The table lists the mean nearest-neighbour distance and surface energy of 9 films with (0001) faces, calculated with CHGNet 0.3.0 in the chgnet package.

```
crystal       crystal structure    film  mean nearest-neighbour distance (Å)  surface energy (J/m²)
Al(0001)               P6_3/mmc   6.9 Å                               2.8378                    0.4
Fe2O3(0001)                R-3c   8.8 Å                               1.9397                    0.8
Ti(0001)                    hcp   9.2 Å                               2.7500                    0.6
Ir(0001)                    hcp  11.1 Å                               2.6777                    1.7
Y2O3(0001)                P-3m1   5.8 Å                               2.2947                    0.6
Cs(0001)                    hcp  17.6 Å                               5.5059                    0.0
NbGe2(0001)              P6_222  11.4 Å                               2.6866                    0.7
Fe3Co2(0001)               R-3m   4.1 Å                               2.3580                    1.6
SiO2(0001)               P3_221   5.5 Å                               1.5793                    2.2
```

The mean nearest-neighbour distance is largest for Cs(0001) (5.5059 Å) and smallest for SiO2(0001) (1.5793 Å). Crystals with a larger mean nearest-neighbour distance mostly have a lower surface energy. Ir(0001) departs from this pattern relative to Fe2O3(0001). Its mean nearest-neighbour distance is larger, 2.6777 Å against 1.9397 Å, while its surface energy is higher, 1.7 J/m² against 0.8 J/m². The mean nearest-neighbour distance hardly differs between Ir(0001) (2.6777 Å) and NbGe2(0001) (2.6866 Å), while the surface energy does: 1.7 J/m² against 0.7 J/m².